Calculations with r2SCAN in the unnamed code supply the minimum optical phonon frequency, isotopically pure lattice thermal conductivity at 300 K, minimum direct gap and volume per atom of 12 crystals that contain phosphorus, and these values make up the table below.

```
crystal  structure  min. optical phonon at Γ (cm⁻¹)  lattice thermal conductivity at 300 K, single isotopes (W/(m K))  minimum direct gap (eV)  volume per atom (Å³)
ZnSnP2       I-42d                             86.2                                                             43.22                      1.3                  22.6
GaIn5P6       P3m1                             36.3                                                             40.61                      0.8                  24.8
GaIn3P4       P3m1                             47.1                                                             38.92                      0.9                  24.4
AlIn2P3       Imm2                             71.5                                                             33.31                      1.8                  23.8
InP       P4_2/mnm                             20.4                                                             26.88                      1.2                  27.1
ScPO4     I4_1/amd                            124.7                                                             17.34                      5.4                  10.5
YPO4      I4_1/amd                            116.3                                                             17.19                      6.8                  12.0
LuPO4     I4_1/amd                            120.0                                                             15.56                      6.9                  11.5
InPO4     I4_1/amd                            108.2                                                              7.83                      4.0                  11.0
AuP2        P2_1/c                             41.5                                                              2.96                      0.4                  19.2
CuP2        P2_1/c                             88.1                                                              2.89                      1.0                  16.0
AgP2        P2_1/c                             53.1                                                              1.26                      0.9                  18.9
```

- A general tendency may be observed here: the higher the minimum optical phonon frequency, the smaller, as a rule, the volume per atom.
- The tendency does not hold in every case. Compare ZnSnP2 and AgP2: the former has the higher minimum optical phonon frequency (86.2 cm⁻¹ against 53.1 cm⁻¹), but its volume per atom is larger (22.6 Å³ against 18.9 Å³).
- The series CuP2 16.0 Å³, AgP2 18.9 Å³, AuP2 19.2 Å³ differs only in one element, taken from successive rows of the same group. Along it, the volume per atom increases throughout.
- The mean volume per atom is 11.2 Å³ among the 4 crystals that contain oxygen and 22.1 Å³ among the rest.